**Crystals that contain nitrogen: density, formation energy and mean nearest-neighbour distance**

We calculated the density, formation energy and mean nearest-neighbour distance of 10 crystals that contain nitrogen. The method was PET-OMat-S, and the program was UPET 0.3.1. The mean atomic mass is derived from the formula of each crystal. It is not an output of the calculations.

<table>
<tr><th>crystal</th><th>structure</th><th>density (g/cm³)</th><th>formation energy (eV/atom)</th><th>mean nearest-neighbour distance (Å)</th><th>mean atomic mass (u)</th></tr>
<tr><td>Al3B2N5</td><td>R3m</td><td>3.253</td><td>-1.044</td><td>1.70</td><td>17.26</td></tr>
<tr><td>Al5Ga2N7</td><td>R3m</td><td>4.029</td><td>-1.175</td><td>1.91</td><td>26.60</td></tr>
<tr><td>Sc2Al3InN6</td><td>Cm</td><td>4.948</td><td>-1.121</td><td>2.08</td><td>30.81</td></tr>
<tr><td>Sc4AlGaN6</td><td>Cmmm</td><td>4.589</td><td>-1.451</td><td>2.13</td><td>30.05</td></tr>
<tr><td>Ga10As4PN5</td><td>Pm</td><td>5.359</td><td>-0.125</td><td>2.13</td><td>54.90</td></tr>
<tr><td>ZrTi2N3</td><td>C2/m</td><td>6.027</td><td>-1.749</td><td>2.15</td><td>38.16</td></tr>
<tr><td>RuMoN2</td><td>R-3m</td><td>9.508</td><td>0.270</td><td>2.15</td><td>56.26</td></tr>
<tr><td>Hf3Mo3CN5</td><td>P3m1</td><td>11.364</td><td>-0.925</td><td>2.19</td><td>75.45</td></tr>
<tr><td>GaW3N</td><td>Pm-3m</td><td>15.059</td><td>0.116</td><td>2.23</td><td>127.05</td></tr>
<tr><td>ZrNbCN</td><td>Pmmm</td><td>7.341</td><td>-1.081</td><td>2.25</td><td>52.54</td></tr>
</table>

Sorting by mean nearest-neighbour distance roughly sorts the crystals by density as well. Where the mean nearest-neighbour distance is larger, the density is usually higher. ZrNbCN and Hf3Mo3CN5 run against this trend. ZrNbCN has the larger mean nearest-neighbour distance (2.25 Å against 2.19 Å). Yet its density is lower, at 7.341 g/cm³ against 11.364 g/cm³. Calculations of this kind do not show whether all of these crystals can be made. Some of them exist only on paper.